Here are the distance to the site's neighbours and change in volume per atom I calculated for 12 point defects in crystals that contain nitrogen, using PET-OMat-S+D3(BJ) as implemented in UPET.

```
crystal    crystal structure                                                             defect  mean distance to neighbours (Å)  change in volume (%)
AlBPN                  P-6m2                                         Si-doped, cell of 36 atoms                             1.71                -2.481
ZnGeN2                   R3m                                         Ga-doped, cell of 28 atoms                             1.94                 0.281
In5BP2N4                P3m1                                         Sn-doped, cell of 36 atoms                             2.13                 0.356
GaAlN2                  P3m1                                                           8.33% Zn                             2.02                 0.758
YAlGaN3                   Cc                                                           16.7% Sn                             2.06                 1.563
AlBN2                   P3m1                                                           8.33% Si                             1.82                 1.633
Ga3AlN4                P-43m                                                           8.33% Sn                             2.06                 1.728
InN                 wurtzite                    25% C, −1.5% biaxial strain in the (0001) plane                             2.20                 1.995
MgGa2GeN4               Pmm2  In-doped, +2% biaxial strain in the (001) plane, cell of 32 atoms                             2.13                 2.071
ScAlN2                  C2/m                    25% Cd, +1% biaxial strain in the (11-20) plane                             2.25                 3.593
AlN                 P6_3/mmc                                         In-doped, cell of 32 atoms                             2.13                 3.599
Si3Ge3N8                 P-6                                         Bi-doped, cell of 28 atoms                             2.13                 3.723
```

The distance to the site's neighbours and the change in volume per atom broadly go together here, so that a larger distance to the site's neighbours usually comes with a larger change in volume per atom. Sn-doped In5BP2N4 and AlBN2 with 8.33% Si go against the trend. With a distance to the site's neighbours of 2.13 Å, Sn-doped In5BP2N4 lies above AlBN2 with 8.33% Si at 1.82 Å, while its change in volume per atom is smaller, at 0.356 % against 1.633 %. The 3 crystals that contain boron have a mean change in volume per atom of -0.164 %, while the others average 2.146 %.